Calculations with r2SCAN in GPAW gave the minimum optical phonon frequency, maximum zone-centre phonon frequency without LO shift, mean nearest-neighbour distance and formation energy of 9 crystals of two elements, which are collected in the table.

```
crystal    structure  min. optical phonon at Γ (cm⁻¹)  max. phonon at Γ, no LO shift (cm⁻¹)  mean nearest-neighbour distance (Å)  formation energy (eV/atom)
Na3Bi          Fm-3m                            78.62                                161.50                                3.295                      −0.492
HfB2          P6/mmm                           445.96                                818.81                                2.046                      −1.065
YAl2     cubic Laves                           165.13                                393.18                                2.936                      −0.600
Ti3Al       P6_3/mmc                           155.64                                322.73                                2.816                      −0.308
LuIn3     Cu3Au type                            89.05                                143.13                                3.219                      −0.439
NbB2          P6/mmm                           424.69                                800.02                                2.008                      −0.757
Al2Cu         P4/mmm                           150.20                                355.04                                2.497                      −0.043
Cr2In         I4/mmm                           166.23                                352.83                                2.529                       0.436
Si7Sn           Amm2                            67.65                                494.70                                2.384                       0.083
```

- The mean nearest-neighbour distance ranges from 2.008 Å for NbB2 to 3.295 Å for Na3Bi.
- In general, the mean nearest-neighbour distance is smaller where the maximum zone-centre phonon frequency without LO shift is higher.
- Compared with Cr2In, YAl2 has a higher maximum zone-centre phonon frequency without LO shift, 393.18 cm⁻¹ against 352.83 cm⁻¹. Its mean nearest-neighbour distance, however, is larger: 2.936 Å against 2.529 Å.